Crystals that contain oxygen: computed bulk modulus and longitudinal speed of sound

The table below lists the bulk modulus and longitudinal speed of sound of 12 crystals that contain oxygen, all calculated with SevenNet-0 in SevenNet.

```
crystal,bulk modulus (GPa),longitudinal speed of sound (km/s)
ZnSiO3 (R3c),214.68,8.307
Li2TaPO6 (R-3),195.96,7.702
VGaO3 (R-3),192.68,6.871
SrHf2PbO6 (Fm-3m),166.93,5.727
Mg2Ti3GaO8 (R-3m),153.69,7.344
LuTaO4 (C2/m),151.33,5.229
Zn3CdO4 (Cm),121.57,5.349
Ba2ZrPbO6 (P4/mmm),119.74,5.503
YInCd2O5 (P6_3/mmc),116.68,5.178
Ba2ScTaO6 (Amm2),114.87,5.513
LiTaNbAgO6 (R3),101.53,4.781
MgMoO4 (Cmcm),51.72,5.103
```

The bulk modulus spans from 51.72 GPa for MgMoO4 up to 214.68 GPa for ZnSiO3. In most cases, a crystal with a higher longitudinal speed of sound also has a higher bulk modulus. Against this trend, Ba2ScTaO6 has a higher longitudinal speed of sound than LuTaO4 (5.513 km/s and 5.229 km/s), but a bulk modulus that is lower, 114.87 GPa as opposed to 151.33 GPa.